Let us work through a set of 11 crystals that contain gallium. Their effective hole masses were calculated with VASP at the r2SCAN level and are listed below. Before these calculations, the crystal structures had been relaxed with PBEsol. The mean atomic mass listed here follows from the formula and does not depend on the calculations.

| crystal | structure | hole mass (mₑ) | mean atomic mass (u) |
|---|---|---|---|
| ScGa2N3 | Cm | 0.88 | 37.7 |
| YAl2GaN4 | P-42m | 1.48 | 33.6 |
| GaBSO2 | Ima2 | 3.33 | 28.9 |
| GaInN2 | P3m1 | 0.25 | 53.1 |
| Al2Ga4SbAs5 | Cm | 0.15 | 69.1 |
| AlGaIn2O6 | Cm | 2.27 | 42.2 |
| YGaN2 | P-4m2 | 1.39 | 46.7 |
| Al2GaAsP2 | I-4m2 | 0.28 | 43.4 |
| AlGa4In2P7 | Imm2 | 0.28 | 53.7 |
| Sc5GaN6 | C2/m | 0.44 | 31.5 |
| YGaN2 | Pmc2_1 | 1.05 | 46.7 |

Here the two properties run against each other: where the effective hole mass is larger, the mean atomic mass is usually lower. An exception appears with AlGaIn2O6 and Sc5GaN6. Although AlGaIn2O6 has the larger effective hole mass (2.27 mₑ against 0.44 mₑ), its mean atomic mass of 42.2 u is higher than the 31.5 u of Sc5GaN6. The effective hole mass ranges from 0.15 mₑ for Al2Ga4SbAs5 up to 3.33 mₑ for GaBSO2.